This table holds calculated values for 7 crystals of four elements. It gives their volume per atom and maximum atomic spin moment. PBE+U in VASP was used.

\begin{tabular}{lrrr}
\hline
crystal & structure & volume per atom (Å³) & max. spin moment of an atom (μB) \\
\hline
NaCa2Co3O6 & Fmmm & 12.26 & 1.4 \\
VCrOF5 & P1 & 13.21 & 2.9 \\
Sr3CrNiO6 & R-3c & 13.47 & 2.0 \\
Ba4VOs2O12 & R-3m & 13.94 & 1.6 \\
CsK2Gd3F12 & Cm & 16.70 & 6.8 \\
K2Fe3PdO6 & R-3m & 17.00 & 3.7 \\
CsVTlF6 & Imma & 20.55 & 1.0 \\
\hline
\end{tabular}

The largest value of the maximum atomic spin moment is 6.8 μB, for CsK2Gd3F12. The smallest is 1.0 μB, for CsVTlF6. Knowing the maximum atomic spin moment does not help to predict the volume per atom in this set.